# Table of mean nearest-neighbour distance and minimum optical phonon frequency for crystals of space group P4/mmm

The table below gives the mean nearest-neighbour distance and minimum optical phonon frequency of 11 crystals of space group P4/mmm, as calculated with SevenNet-0 in SevenNet. The mean atomic mass is not a result of the calculations but follows directly from the formula.

```
crystal     mean atomic mass (u)  mean nearest-neighbour distance (Å)  min. optical phonon at Γ (cm⁻¹)
YAlN2                      35.98                                 2.30                           -349.2
SrZnSn2O6                  48.64                                 2.19                           -237.5
SnPbBi2O6                  83.99                                 2.35                           -200.1
Ba2CaTi3O9                 40.16                                 2.14                           -188.5
Li4BrCl3                   26.75                                 2.84                           -168.0
Sr2TaSbO6                  57.39                                 2.22                           -130.8
Sr2CeWS6                   69.16                                 2.63                           -127.4
DyY2ClO4                   54.97                                 2.36                            -72.2
Hf2CoCu                   119.86                                 2.76                            -34.6
In6Ni                     106.80                                 2.85                            -26.8
InAg2Au                   131.88                                 2.97                             61.4
```

A tendency can be seen for the mean nearest-neighbour distance to be larger where the minimum optical phonon frequency is higher. Against this tendency, Ba2CaTi3O9 has a higher minimum optical phonon frequency than YAlN2 (-188.5 cm⁻¹ against -349.2 cm⁻¹) and still a smaller mean nearest-neighbour distance (2.14 Å against 2.30 Å). The minimum optical phonon frequency ranges from -349.2 cm⁻¹ for YAlN2 to 61.4 cm⁻¹ for InAg2Au. In the table of phonon frequencies, a negative value should be read as an imaginary frequency. Where one appears, the structure is not stable in the form that was computed.